For 10 crystals of space group P-1 that contain oxygen, the formation energy and maximum atomic spin moment were calculated with PBE+U using VASP 6.6.1. The results are given in the table.

| crystal | formation energy (eV/atom) | max. spin moment of an atom (μB) |
|---|---|---|
| Rb4MnGe2O7 | -2.02 | 4.57 |
| FeNi7Ge4O16 | -1.67 | 3.74 |
| CoNi3Bi4O12 | -1.38 | 2.68 |
| GdMoBrO4 | -2.63 | 6.85 |
| Mn4Fe3PtO12 | -1.68 | 4.66 |
| Rb2VI6O18 | -1.22 | 1.01 |
| Li3Fe4SnO8 | -1.86 | 4.24 |
| Y2FeGe4O12 | -2.60 | 3.76 |
| FeCo4O5 | -1.30 | 3.69 |
| CrGeO3 | -2.02 | 3.71 |

With some exceptions, the crystals with a higher formation energy are those with a smaller maximum atomic spin moment. Mn4Fe3PtO12 and Y2FeGe4O12 do not follow this trend. Mn4Fe3PtO12 has the higher formation energy (-1.68 eV/atom against -2.60 eV/atom), but its maximum atomic spin moment is larger (4.66 μB against 3.76 μB). The formation energy ranges from -2.63 eV/atom for GdMoBrO4 to -1.22 eV/atom for Rb2VI6O18. GdMoBrO4 and Y2FeGe4O12 have nearly the same formation energy (-2.63 eV/atom and -2.60 eV/atom) but clearly different values of maximum atomic spin moment (6.85 μB and 3.76 μB).